### Calculated formation energy, volume per atom and density of states near the Fermi level of crystals of space group R3m

Listed below are 10 crystals of space group R3m with their formation energy, volume per atom and density of states near the Fermi level. The values were calculated in VASP at the PBE level.

<table>
<tr><th>crystal</th><th>formation energy (eV/atom)</th><th>volume per atom (Å³)</th><th>DOS within 0.2 eV of the Fermi level (states/eV per atom)</th></tr>
<tr><td>SiPb3</td><td>0.39</td><td>37.20</td><td>0.296</td></tr>
<tr><td>Si3Sn2</td><td>0.16</td><td>26.35</td><td>0.134</td></tr>
<tr><td>ZnSnAs2</td><td>-0.16</td><td>26.30</td><td>0.077</td></tr>
<tr><td>GaIn4As2N3</td><td>0.16</td><td>19.87</td><td>0.174</td></tr>
<tr><td>Fe2PBr</td><td>0.10</td><td>18.39</td><td>1.083</td></tr>
<tr><td>Pd5SiSn</td><td>-0.37</td><td>16.84</td><td>0.500</td></tr>
<tr><td>NbAlSiC</td><td>-0.22</td><td>13.38</td><td>0.291</td></tr>
<tr><td>ZnCuO2</td><td>-0.90</td><td>12.06</td><td>0.681</td></tr>
<tr><td>TiTaVC2</td><td>-0.62</td><td>11.70</td><td>0.428</td></tr>
<tr><td>Hf2NbMoC4</td><td>-0.65</td><td>11.63</td><td>0.325</td></tr>
</table>

- The volume per atom tended to follow the formation energy. Crystals whose formation energy was higher generally showed a larger volume per atom.
- The tendency did not hold for GaIn4As2N3 and ZnSnAs2. GaIn4As2N3 had a formation energy of 0.16 eV/atom and a volume per atom of 19.87 Å³, while ZnSnAs2 had -0.16 eV/atom and 26.30 Å³, so the higher formation energy came with the smaller volume per atom.
- Averaged over the 3 crystals that contain carbon, the volume per atom was 12.24 Å³. For the rest it was 22.43 Å³.

PBE usually gives volumes slightly larger than measured, and so densities slightly too low.